### Worked example on point defects in crystals that contain oxygen: gap between filled and empty levels and distance to the site's neighbours

In the table, 11 point defects in crystals that contain oxygen appear with their gap between filled and empty levels and distance to the site's neighbours. Each value was calculated with PBEsol in VASP 6.6.1.

| crystal | crystal structure | defect | gap between filled and empty levels (eV) | mean distance to neighbours (Å) |
|---|---|---|---|---|
| Sr2TiO4 | I4/mmm | 12.5% Se | 1.768 | 2.961 |
| LaTaO4 | Cmc2_1 | Cl-doped, cell of 24 atoms | 0.000 | 2.494 |
| MgO | rock salt | 3.7% Ga | 0.000 | 2.179 |
| MgZnSn4O10 | Amm2 | 5% N | 0.303 | 2.133 |
| SiO2 | P1 | 25% Bi | 0.317 | 2.119 |
| Ba3Hf2SnO9 | P4/mmm | 11.1% N | 0.000 | 2.115 |
| ZnGa2O4 | spinel | In-doped, cell of 28 atoms | 0.000 | 2.083 |
| Al3InO6 | Cm | 5.56% N | 0.267 | 2.054 |
| In3BiO6 | R3 | Ge-doped, cell of 30 atoms | 0.000 | 1.982 |
| Ga2In2GeO8 | Cm | Al-doped, cell of 26 atoms | 1.559 | 1.948 |
| Si3SnO8 | Cmmm | Ge-doped, cell of 24 atoms | 2.857 | 1.891 |

Although their distances to the site's neighbours were close (1.982 Å for Ge-doped In3BiO6, 1.948 Å for Al-doped Ga2In2GeO8), the gaps between filled and empty levels differed clearly: 0.000 eV against 1.559 eV. Comparing the columns for distance to the site's neighbours and gap between filled and empty levels revealed no clear tendency in either direction.